The following table gathers calculated lattice parameter c, volume per atom and minimum optical phonon frequency for 6 crystals of space group R3m that contain iodine. The calculations were performed in UPET 0.3.1 at the PET-OMAD-S level. Unlike the other columns, the mean atomic mass is fixed by the formula alone and was not calculated.

```
crystal   c (Å)  mean atomic mass (u)  volume per atom (Å³)  min. optical phonon at Γ (cm⁻¹)
LiAlPI   19.386                  47.9                  25.3                            68.02
ZnCdAsI  21.442                  94.9                  30.4                            36.94
Hg2AsI   22.864                 150.8                  33.2                            21.25
BaSrAsI  23.856                 106.7                  37.4                            54.12
BaSrPI   23.878                  95.7                  36.0                            55.94
BaSrIN   23.962                  91.5                  28.3                            54.84
```

Of the crystals in the table, LiAlPI has the highest minimum optical phonon frequency, at 68.02 cm⁻¹, and Hg2AsI the lowest, at 21.25 cm⁻¹. In most cases, the crystal with the higher minimum optical phonon frequency of a given pair is the one with the lower mean atomic mass. Compare BaSrAsI with ZnCdAsI: the minimum optical phonon frequency is higher for BaSrAsI (54.12 cm⁻¹, against 36.94 cm⁻¹), whereas the mean atomic mass is higher (106.7 u, against 94.9 u).